The table lists 9 films that contain zinc with their surface energy and mean nearest-neighbour distance. All values were calculated with Stillinger-Weber in LAMMPS.

| crystal | crystal structure | film | surface energy (J/m²) | mean nearest-neighbour distance (Å) |
|---|---|---|---|---|
| ZnCd2SeS2(010) | Imm2 | 12.1 Å | 0.929 | 2.44 |
| Zn5HgTe6(010) | Cm | 19.5 Å | 0.704 | 2.65 |
| CdZnS2(11-20) | P3m1 | 9.8 Å | 1.002 | 2.40 |
| Zn2Cd3TeSe4(010) | Cm | 8.6 Å | 0.783 | 2.54 |
| ZnSe(110) | zinc blende | 8.1 Å | 0.950 | 2.45 |
| Zn2SeS(11-20) | R3m | 7.8 Å | 1.040 | 2.38 |
| ZnHg2Te3(010) | Imm2 | 20.6 Å | 0.437 | 2.70 |
| HgZnTe2(110) | I-42d | 6.7 Å | 0.560 | 2.68 |
| Zn3Cd3TeSe3S2(10-10) | P31m | 6.3 Å | 0.872 | 2.46 |

The mean nearest-neighbour distance ranges from 2.38 Å for Zn2SeS(11-20) to 2.70 Å for ZnHg2Te3(010). The mean nearest-neighbour distance and the surface energy tend to move in opposite ways. A larger mean nearest-neighbour distance usually comes with a lower surface energy. ZnCd2SeS2(010) and ZnSe(110) are a counterexample. With 2.45 Å against 2.44 Å, ZnSe(110) has the larger mean nearest-neighbour distance. But its surface energy is higher: 0.950 J/m², against 0.929 J/m² for ZnCd2SeS2(010).